# Table of volume per atom and band gap for crystals of space group Imm2 that contain lead

This report covers 9 crystals of space group Imm2 that contain lead. Their volume per atom and band gap were obtained from PBE calculations carried out with CP2K 2026.2. Unlike the other columns, the mean atomic mass needs no calculation. It follows from the formula.

```
crystal     mean atomic mass (u)  volume per atom (Å³)  band gap (eV)
ZrAl2PbO6                   44.8                10.948          2.360
Si4SnPbC4                   48.6                14.242          0.000
CaRu2PbO6                   54.5                12.354          0.000
SrRu2PbO6                   59.3                12.733          0.000
BaRu2PbO6                   64.3                13.203          0.000
ZrTiPb2O6                   64.9                13.984          2.404
Ge3PbSe2S2                  80.9                24.163          0.585
MgPb2SeS2                   97.0                25.731          0.729
GeSn2Pb3                   155.3                38.345          0.000
```

The largest volume per atom belongs to GeSn2Pb3 (38.345 Å³), the smallest volume per atom to ZrAl2PbO6 (10.948 Å³). There is a tendency in the table: a larger volume per atom mostly comes with a higher mean atomic mass. An example that breaks the trend is Si4SnPbC4, which has a larger volume per atom than SrRu2PbO6 (14.242 Å³ and 12.733 Å³) but a mean atomic mass that is lower (48.6 u and 59.3 u). Of the crystals in the table, 5 contain oxygen. Their mean volume per atom is 12.644 Å³, while the others have a mean of 25.620 Å³. A clear example of a group trend is CaRu2PbO6 12.354 Å³, SrRu2PbO6 12.733 Å³, BaRu2PbO6 13.203 Å³: one element moves down its group, and with each step the volume per atom goes up.

Measured volumes are usually slightly smaller than those from PBE, and measured densities correspondingly slightly higher.